# Table of mean nearest-neighbour distance, density of states near the Fermi level, work function and surface energy for films with (100) faces

The table lists the mean nearest-neighbour distance, density of states near the Fermi level, work function and surface energy of 10 films with (100) faces, as calculated with r2SCAN+D3(BJ) in the unnamed plane-wave code.

```json
[
  {"crystal": "Zr3Si(100)", "crystal structure": "P4_2/n", "film": "10.9 Å", "mean nearest-neighbour distance (Å)": 2.74, "DOS within 0.2 eV of the Fermi level (states/eV per atom)": 1.015, "work function (eV)": 3.5, "surface energy (J/m²)": 2.256},
  {"crystal": "Cu2PS4(100)", "crystal structure": "I-42m", "film": "13.3 Å", "mean nearest-neighbour distance (Å)": 2.10, "DOS within 0.2 eV of the Fermi level (states/eV per atom)": 0.865, "work function (eV)": 6.0, "surface energy (J/m²)": 0.528},
  {"crystal": "IrO2(100)", "crystal structure": "P4_2/mnm", "film": "6.8 Å", "mean nearest-neighbour distance (Å)": 1.94, "DOS within 0.2 eV of the Fermi level (states/eV per atom)": 0.715, "work function (eV)": 6.4, "surface energy (J/m²)": 2.631},
  {"crystal": "Li2Mg(100)", "crystal structure": "Cmcm", "film": "7.3 Å", "mean nearest-neighbour distance (Å)": 2.80, "DOS within 0.2 eV of the Fermi level (states/eV per atom)": 0.614, "work function (eV)": 3.3, "surface energy (J/m²)": 0.750},
  {"crystal": "BaCu2As2(100)", "crystal structure": "I4/mmm", "film": "10.5 Å", "mean nearest-neighbour distance (Å)": 2.56, "DOS within 0.2 eV of the Fermi level (states/eV per atom)": 0.523, "work function (eV)": 3.9, "surface energy (J/m²)": 1.070},
  {"crystal": "Mg3RuC4(100)", "crystal structure": "Immm", "film": "5.1 Å", "mean nearest-neighbour distance (Å)": 1.78, "DOS within 0.2 eV of the Fermi level (states/eV per atom)": 0.521, "work function (eV)": 3.9, "surface energy (J/m²)": 1.619},
  {"crystal": "TiSi2(100)", "crystal structure": "Fddd", "film": "9.5 Å", "mean nearest-neighbour distance (Å)": 2.46, "DOS within 0.2 eV of the Fermi level (states/eV per atom)": 0.481, "work function (eV)": 4.0, "surface energy (J/m²)": 2.602},
  {"crystal": "ZrAl3(100)", "crystal structure": "I4/mmm", "film": "8.0 Å", "mean nearest-neighbour distance (Å)": 2.81, "DOS within 0.2 eV of the Fermi level (states/eV per atom)": 0.466, "work function (eV)": 4.3, "surface energy (J/m²)": 2.079},
  {"crystal": "Zr2SiGe(100)", "crystal structure": "Pmn2_1", "film": "5.7 Å", "mean nearest-neighbour distance (Å)": 2.59, "DOS within 0.2 eV of the Fermi level (states/eV per atom)": 0.321, "work function (eV)": 3.7, "surface energy (J/m²)": 1.980},
  {"crystal": "Sr2Cu3O5(100)", "crystal structure": "Cmmm", "film": "5.8 Å", "mean nearest-neighbour distance (Å)": 2.00, "DOS within 0.2 eV of the Fermi level (states/eV per atom)": 0.280, "work function (eV)": 3.8, "surface energy (J/m²)": 1.240}
]
```

The density of states near the Fermi level and the work function vary largely independently of each other in the table. The density of states near the Fermi level ranges from 0.280 states/eV per atom for Sr2Cu3O5(100) to 1.015 states/eV per atom for Zr3Si(100).